In the following table, 17 crystals of two elements are compared by their Fermi velocity and density of states near the Fermi level, each value calculated with r2SCAN+rVV10 in the unnamed plane-wave code.

```
crystal     structure  mean Fermi velocity (×10⁵ m/s)  DOS within 0.2 eV of the Fermi level (states/eV per atom)
TmMg3      Cu3Au type                             1.8                                                      2.596
NiMo             R-3m                             4.4                                                      1.151
ThNi2          P6/mmm                             3.0                                                      1.085
BiI          P6_3/mmc                             4.9                                                      1.067
MgSc        CsCl type                             3.6                                                      1.064
NiPt           P4/mmm                             4.2                                                      0.989
Fe3Pd      Cu3Au type                             3.2                                                      0.949
Fe2Ni    antifluorite                             3.5                                                      0.777
ThSb        rock salt                             6.4                                                      0.693
Co3Pt      Cu3Au type                             4.1                                                      0.691
ThCu2          P6/mmm                             4.4                                                      0.634
TiCo        CsCl type                             4.1                                                      0.608
MoN         NiAs type                             7.2                                                      0.453
PtGe      zinc blende                             9.9                                                      0.405
Pd3Sn          I4/mmm                             8.6                                                      0.321
HfN         rock salt                            11.1                                                      0.296
Ag3Sn          I4/mmm                             9.7                                                      0.268
```

- A tendency can be seen for the Fermi velocity to be lower in crystals whose density of states near the Fermi level is higher.
- An exception to the tendency is found in NiMo and Fe2Ni, where the density of states near the Fermi level is higher for NiMo (1.151 states/eV per atom versus 0.777 states/eV per atom) while the Fermi velocity of NiMo is higher (4.4 ×10⁵ m/s versus 3.5 ×10⁵ m/s).
- Another counterexample is provided by BiI and Co3Pt. With 1.067 states/eV per atom, BiI has a higher density of states near the Fermi level than Co3Pt, which has 0.691 states/eV per atom, but the Fermi velocity of BiI, 4.9 ×10⁵ m/s, is higher than that of Co3Pt, 4.1 ×10⁵ m/s.
- With 11.1 ×10⁵ m/s, HfN shows the highest Fermi velocity of the set, whereas TmMg3, at 1.8 ×10⁵ m/s, shows the lowest Fermi velocity.